This table collects calculated minimum direct gaps for 17 crystals of space group P4/mmm, obtained with HSE06@PBE in GPAW 26.7.0. The structures were not relaxed with the method used here but with PBEsol. The mean atomic mass is not a result of the calculations but follows from the formula.

| crystal | mean atomic mass (u) | minimum direct gap (eV) |
|---|---|---|
| Al2GaF9 | 24.56 | 8.7 |
| Rb2MgZnF6 | 37.46 | 8.2 |
| Mg2ZrHfO6 | 41.43 | 2.6 |
| Na2TaNbO6 | 41.58 | 3.9 |
| K2NaBiF6 | 42.42 | 4.5 |
| BaSrF4 | 50.16 | 8.9 |
| RbLaSn2O6 | 55.78 | 3.5 |
| CsNb2BiO7 | 58.15 | 4.1 |
| SrPbF4 | 61.80 | 6.4 |
| NbGaPb2O6 | 67.30 | 2.7 |
| K3I2Br | 75.17 | 4.5 |
| ZrPbSeO2 | 81.88 | 1.5 |
| LaBi2ClO4 | 82.04 | 2.7 |
| LiTl2BiCl6 | 83.74 | 2.2 |
| Ag2PdBr4 | 91.68 | 1.9 |
| CsPbI2Br | 134.76 | 1.6 |
| Cs2SnPbI6 | 135.31 | 1.0 |

As a tendency, the minimum direct gap and the mean atomic mass move in opposite directions. Compared with Mg2ZrHfO6, K3I2Br goes against the tendency. Its minimum direct gap is larger (4.5 eV against 2.6 eV), but its mean atomic mass is higher (75.17 u against 41.43 u). SrPbF4 and Na2TaNbO6 also depart from the tendency. Although SrPbF4 has the larger minimum direct gap of the two (6.4 eV against 3.9 eV), its mean atomic mass of 61.80 u is higher than the 41.58 u found for Na2TaNbO6. Of all entries, BaSrF4 has the largest minimum direct gap (8.9 eV) and Cs2SnPbI6 the smallest minimum direct gap (1.0 eV). Crystals that contain fluorine, 5 in number, have a mean minimum direct gap of 7.3 eV, while the rest average 2.7 eV.